The table below lists the elastic constant C13, transverse speed of sound, longitudinal speed of sound and Poisson's ratio of 11 crystals of four elements, all calculated with PET-OMat-S in UPET.

| crystal | structure | C13 (GPa) | transverse speed of sound (km/s) | longitudinal speed of sound (km/s) | Poisson's ratio |
|---|---|---|---|---|---|
| K3BaSe2Cl | P4/mmm | 4.6 | 1.61 | 3.2 | 0.335 |
| MgCu2SiS4 | I-42m | 62.0 | 2.96 | 5.8 | 0.327 |
| Zn3HgSeS3 | P3m1 | 38.3 | 2.16 | 4.2 | 0.315 |
| Mg2Zn5CdS8 | R3m | 37.4 | 2.71 | 5.2 | 0.314 |
| Al3Co3CuPt | P4mm | 150.0 | 2.99 | 5.6 | 0.305 |
| AlTlAsP | P3m1 | 30.8 | 2.24 | 4.1 | 0.290 |
| LiSnTeSe | R3m | 16.7 | 1.88 | 3.3 | 0.258 |
| CrWMo2N4 | P-3m1 | 189.9 | 4.34 | 7.5 | 0.251 |
| Sc4Al2InN7 | R3m | 86.4 | 4.97 | 8.6 | 0.247 |
| Sr2VAlO6 | P4/mmm | 105.9 | 4.51 | 7.7 | 0.234 |
| TaCrAlC | P6_3mc | 103.5 | 3.51 | 5.9 | 0.226 |

The elastic constant C13 spans a range from 4.6 GPa for K3BaSe2Cl up to 189.9 GPa for CrWMo2N4. The transverse speed of sound tends to follow the elastic constant C13. Crystals whose elastic constant C13 is higher mostly show a higher transverse speed of sound, though not in every case. Compare Al3Co3CuPt with Sc4Al2InN7. The elastic constant C13 is 150.0 GPa for Al3Co3CuPt and 86.4 GPa for Sc4Al2InN7, so that of Al3Co3CuPt is higher. Even so, the transverse speed of sound of Al3Co3CuPt, 2.99 km/s, is lower than that of Sc4Al2InN7, 4.97 km/s. Among the 3 crystals that contain selenium, the mean elastic constant C13 is 19.9 GPa. The remaining crystals have a mean of 95.7 GPa.